The table lists the Poisson's ratio, lattice parameter a and elastic constant C11 of 11 crystals with the zinc-blende structure, calculated with PW91 in VASP 6.6.1.

```
crystal  Poisson's ratio   a (Å)  C11 (GPa)
SiC               0.1584  4.3803     384.71
AlN               0.2416  4.3996     284.65
BAs               0.1402  4.8189     266.20
CuCl              0.4018  5.4202      57.98
SiGe              0.2040  5.6143     129.29
AlAs              0.2530  5.7304     104.46
GaAs              0.2281  5.7473      99.84
CdS               0.3566  5.9295      67.46
HgS               0.3621  6.0052      61.45
CuI               0.3322  6.0775      51.17
InAs              0.2834  6.1863      70.55
```

Crystals with a higher elastic constant C11 mostly have a lower Poisson's ratio. AlN goes against this tendency: its elastic constant C11 is higher than that of SiGe (284.65 GPa against 129.29 GPa), yet its Poisson's ratio is higher (0.2416 against 0.2040). For BAs 266.20 GPa, AlAs 104.46 GPa, GaAs 99.84 GPa, InAs 70.55 GPa, one element goes down its group from crystal to crystal, and each step lowers the elastic constant C11.